## Formation energy and net spin moment per atom of crystals of space group C2/m

Calculated formation energy and net spin moment per atom of 12 crystals of space group C2/m. Method PBE+U, program VASP 6.6.1.

```
crystal,formation energy (eV/atom),net moment per atom (μB)
K2CoF5,-2.713,0.000
Mg2Cr3FeO8,-2.504,0.143
Ca2Mn3O8,-2.429,0.692
BaCr3O6,-2.427,0.800
V2MnCrO8,-2.251,0.583
MnZn2Cr3O8,-2.186,0.071
Cr2Ga2GeO8,-2.017,0.462
VCoPb2O6,-1.683,0.000
CrCoAg2O4,-1.224,0.375
Co5Cu3O8,-1.093,0.125
RbMn2Tl7O6,-0.978,0.000
Gd2Zn3Fe14C2,-0.040,0.607
```

Formation energy shows no clear dependence on net spin moment per atom among these crystals. Crystals that contain cobalt (4 of them) average 0.125 μB in net spin moment per atom, against 0.420 μB for the others.